### Overview of band gaps in crystals that contain oxygen

For this table we calculated the band gaps of 15 crystals that contain oxygen, using r2SCAN as implemented in VASP 6.6.1. Structure relaxation was done in an earlier step, using PBEsol. Keep in mind that the mean atomic mass comes from the chemical formula, not from the calculations.

```
crystal	mean atomic mass (u)	band gap (eV)
Bi2TeO2 (I4/mmm)	115.5	0.21
TiMoPb2O6 (P4/mmm)	65.4	0.00
Hf3SnO8 (P3m1)	65.2	4.47
VTeO (Cmmm)	64.8	0.00
AlAuO2 (P6_3/mmc)	64.0	1.05
ZrHfO4 (Pmmn)	55.6	4.78
Sr2TiTaO6 (P4/mmm)	50.0	0.00
Zr3HfO8 (P-4m2)	48.3	4.68
HfSiO4 (Cmmm)	45.1	2.48
WSeO6 (P4/mmm)	44.9	0.00
MgCu6O7 (C2/m)	37.0	0.00
SnSiO4 (Pmmm)	35.1	2.52
ScAlCu2O4 (C2/m)	32.9	2.35
LiVO2 (R-3m)	22.5	0.00
NaO (P4_2/mmc)	19.5	0.00
```

If you split the table, the 4 crystals that contain hafnium come to a mean band gap of 4.10 eV, compared with 0.56 eV for the rest. Knowing the band gap of a crystal here tells you little about its mean atomic mass.